**Point defects in crystals that contain carbon, with distance to the site's neighbours, maximum gap near the Fermi level and change in volume per atom**

Calculated distance to the site's neighbours, maximum gap near the Fermi level and change in volume per atom are tabulated for 21 point defects in crystals that contain carbon. Calculations were done with PBEsol in VASP.

```json
[
  {"crystal": "Na2CO3", "crystal structure": "C2/m", "defect": "12.5% B", "mean distance to neighbours (Å)": 1.3657, "max. gap near the Fermi level (eV)": 3.851, "change in volume (%)": 0.48},
  {"crystal": "C", "crystal structure": "I4_1/amd", "defect": "N-doped, −1% biaxial strain in the (001) plane, cell of 32 atoms", "mean distance to neighbours (Å)": 1.5737, "max. gap near the Fermi level (eV)": 3.398, "change in volume (%)": 0.42},
  {"crystal": "GeC3O8", "crystal structure": "C2", "defect": "12.5% N", "mean distance to neighbours (Å)": 1.4530, "max. gap near the Fermi level (eV)": 3.009, "change in volume (%)": -0.22},
  {"crystal": "SrC2S2N2", "crystal structure": "C2/c", "defect": "Y-doped, cell of 28 atoms", "mean distance to neighbours (Å)": 2.3811, "max. gap near the Fermi level (eV)": 2.966, "change in volume (%)": -4.33},
  {"crystal": "NaC", "crystal structure": "I4_1/acd", "defect": "12.5% Sr", "mean distance to neighbours (Å)": 2.7037, "max. gap near the Fermi level (eV)": 2.953, "change in volume (%)": 3.15},
  {"crystal": "MgAl2C2", "crystal structure": "P-3m1", "defect": "16.7% P", "mean distance to neighbours (Å)": 2.3868, "max. gap near the Fermi level (eV)": 1.569, "change in volume (%)": 9.05},
  {"crystal": "SiC", "crystal structure": "wurtzite", "defect": "12.5% Sb, −0.75% biaxial strain in the (0001) plane", "mean distance to neighbours (Å)": 2.0705, "max. gap near the Fermi level (eV)": 1.540, "change in volume (%)": 3.34},
  {"crystal": "HfSiC2", "crystal structure": "R3m", "defect": "In-doped, cell of 28 atoms", "mean distance to neighbours (Å)": 2.2872, "max. gap near the Fermi level (eV)": 1.293, "change in volume (%)": 2.76},
  {"crystal": "TiSiC2", "crystal structure": "P3m1", "defect": "4.17% N", "mean distance to neighbours (Å)": 1.9554, "max. gap near the Fermi level (eV)": 1.162, "change in volume (%)": -0.45},
  {"crystal": "Al4C3", "crystal structure": "R-3m", "defect": "Mg-doped, cell of 28 atoms", "mean distance to neighbours (Å)": 2.1157, "max. gap near the Fermi level (eV)": 1.118, "change in volume (%)": 1.48},
  {"crystal": "Ti2Si3C5", "crystal structure": "R3m", "defect": "16.7% In", "mean distance to neighbours (Å)": 2.2010, "max. gap near the Fermi level (eV)": 1.087, "change in volume (%)": 1.50},
  {"crystal": "Mg2C", "crystal structure": "antifluorite", "defect": "Ag-doped, cell of 24 atoms", "mean distance to neighbours (Å)": 2.4456, "max. gap near the Fermi level (eV)": 1.021, "change in volume (%)": 0.69},
  {"crystal": "Al2CS", "crystal structure": "R3m", "defect": "14.3% As", "mean distance to neighbours (Å)": 2.3887, "max. gap near the Fermi level (eV)": 0.998, "change in volume (%)": 1.26},
  {"crystal": "NiCO3", "crystal structure": "R-3c", "defect": "Cu-doped, cell of 40 atoms", "mean distance to neighbours (Å)": 2.0909, "max. gap near the Fermi level (eV)": 0.874, "change in volume (%)": 0.49},
  {"crystal": "ZrSiC2", "crystal structure": "P3m1", "defect": "Sc-doped, cell of 32 atoms", "mean distance to neighbours (Å)": 2.1533, "max. gap near the Fermi level (eV)": 0.794, "change in volume (%)": -0.52},
  {"crystal": "SiC5", "crystal structure": "P3m1", "defect": "N-doped, +0.75% biaxial strain in the (0001) plane, cell of 54 atoms", "mean distance to neighbours (Å)": 1.7825, "max. gap near the Fermi level (eV)": 0.678, "change in volume (%)": -0.10},
  {"crystal": "Ag2CO3", "crystal structure": "P2_1/m", "defect": "Pb-doped, cell of 36 atoms", "mean distance to neighbours (Å)": 2.4242, "max. gap near the Fermi level (eV)": 0.658, "change in volume (%)": 2.59},
  {"crystal": "SnC", "crystal structure": "R3m", "defect": "14.3% Ga", "mean distance to neighbours (Å)": 2.0974, "max. gap near the Fermi level (eV)": 0.541, "change in volume (%)": -2.90},
  {"crystal": "VGaC2", "crystal structure": "R3m", "defect": "W-doped, cell of 28 atoms", "mean distance to neighbours (Å)": 1.9729, "max. gap near the Fermi level (eV)": 0.501, "change in volume (%)": 1.14},
  {"crystal": "Be2C", "crystal structure": "antifluorite", "defect": "P-doped, cell of 24 atoms", "mean distance to neighbours (Å)": 2.0833, "max. gap near the Fermi level (eV)": 0.389, "change in volume (%)": 8.37},
  {"crystal": "Si5SnC6", "crystal structure": "P3m1", "defect": "5.56% N", "mean distance to neighbours (Å)": 1.9304, "max. gap near the Fermi level (eV)": 0.378, "change in volume (%)": -0.58}
]
```

In this table, the distance to the site's neighbours does not follow the maximum gap near the Fermi level in any clear way. Of all entries, Na2CO3 with 12.5% B has the largest maximum gap near the Fermi level (3.851 eV) and Si5SnC6 with 5.56% N the smallest (0.378 eV).